I run r2SCAN calculations in VASP for 6 crystals that contain oxygen, and the table shows the resulting maximum zone-centre phonon frequency without LO shift, band gap and volume per atom.

```
crystal,"max. phonon at Γ, no LO shift (cm⁻¹)",band gap (eV),volume per atom (Å³)
Ba2CaWO6 (Fm-3m),843.90,3.24,14.9
BaSrZr2O6 (R3m),828.47,3.80,14.6
BaSnSO6 (F-43m),767.77,0.00,12.1
TaVO4 (R-3m),698.22,1.32,9.8
ZrO2 (P4_2/nmc),648.17,4.57,11.3
TiO2 (I4_1/amd),638.70,2.49,11.5
```

Sorting by band gap does not bring the volume per atom into any clear order in this set. The band gap is largest for ZrO2, at 4.57 eV, and smallest for BaSnSO6, at 0.00 eV.